Each row of the table is one of 12 crystals of three elements, and the columns give the effective hole mass and mean nearest-neighbour distance. All values come from calculations with revPBE+D3(BJ), run in CP2K.

```
crystal           structure  hole mass (mₑ)  mean nearest-neighbour distance (Å)
MgSiO3                 C2/m           2.686                                1.706
GaAlN2                  R3m           0.519                                1.894
LiGaS2                  R3m           0.775                                2.238
GaAlP2                  R3m           0.278                                2.340
Al2AsP                 P3m1           0.350                                2.369
CaPbO2                 Pmma           0.254                                2.378
LiGaSe2                Ima2           0.545                                2.379
Al3Ga2As5             I-4m2           0.193                                2.436
AlIn6P7                 R3m           0.183                                2.495
ZnCdTe2                 R3m           0.180                                2.676
TlSbI4                 Cmmm           0.364                                3.082
TlPbBr3    cubic perovskite           0.124                                3.172
```

The largest mean nearest-neighbour distance in the table belongs to TlPbBr3, at 3.172 Å. The smallest belongs to MgSiO3, at 1.706 Å. There is a tendency, with some exceptions, for the mean nearest-neighbour distance to be smaller in crystals where the effective hole mass is larger. Not every pair follows the trend. LiGaSe2, whose effective hole mass is larger than that of GaAlP2 (0.545 mₑ versus 0.278 mₑ), has a mean nearest-neighbour distance of 2.379 Å, which is larger than the 2.340 Å found for GaAlP2. A further exception is TlSbI4 compared with CaPbO2: TlSbI4 has the larger effective hole mass (0.364 mₑ against 0.254 mₑ), yet its mean nearest-neighbour distance of 3.082 Å is larger than the 2.378 Å found for CaPbO2.